Maximum zone-centre phonon frequency without LO shift, mean nearest-neighbour distance and band gap of crystals of three elements

The table lists maximum zone-centre phonon frequency without LO shift, mean nearest-neighbour distance and band gap for 6 crystals of three elements, all calculated with rVV10 in the unnamed plane-wave code.

```
crystal,structure,"max. phonon at Γ, no LO shift (cm⁻¹)",mean nearest-neighbour distance (Å),band gap (eV)
B6AsN5,R32,1419.1,1.5177,1.53
Hf2SeS3,P3m1,313.5,2.5909,0.63
Sb2P2S3,R-3m,408.5,2.6709,0.00
ReTeS,R3m,353.2,2.5361,0.00
ZnGeSe2,P4mm,199.1,2.6055,0.00
InBN2,P-3m1,1048.4,1.8524,0.00
```

The mean nearest-neighbour distance is largest for Sb2P2S3 (2.6709 Å) and smallest for B6AsN5 (1.5177 Å). As a rule, a larger mean nearest-neighbour distance goes with a lower maximum zone-centre phonon frequency without LO shift in this table. Sb2P2S3 runs against this: its mean nearest-neighbour distance is larger than that of Hf2SeS3 (2.6709 Å against 2.5909 Å), yet its maximum zone-centre phonon frequency without LO shift, 408.5 cm⁻¹, is higher than the 313.5 cm⁻¹ of Hf2SeS3.